How crystals of space group Pna2_1 compare in effective electron mass, mean nearest-neighbour distance and minimum direct gap

What follows are the calculated effective electron mass, mean nearest-neighbour distance and minimum direct gap of 6 crystals of space group Pna2_1. The method was PBE, and the program was Quantum ESPRESSO 7.5.

\begin{tabular}{lrrr}
\hline
crystal & electron mass (mₑ) & mean nearest-neighbour distance (Å) & minimum direct gap (eV) \\
\hline
SiO2 & 0.550 & 1.626 & 5.661 \\
ZnSiN2 & 0.327 & 1.827 & 3.507 \\
ScGaN2 & 0.597 & 2.002 & 3.296 \\
LiGaO2 & 0.405 & 1.899 & 3.217 \\
ScInN2 & 0.506 & 2.127 & 2.150 \\
MgSiAs2 & 0.389 & 2.432 & 1.494 \\
\hline
\end{tabular}

MgSiAs2 has the largest mean nearest-neighbour distance in the table. The smallest belongs to SiO2. There is a clear tendency here. The mean nearest-neighbour distance is usually smaller when the minimum direct gap is larger. ScGaN2 and LiGaO2 break the pattern. The minimum direct gap of ScGaN2, 3.296 eV, is larger than the 3.217 eV of LiGaO2. Even so, its mean nearest-neighbour distance is larger: 2.002 Å against 1.899 Å.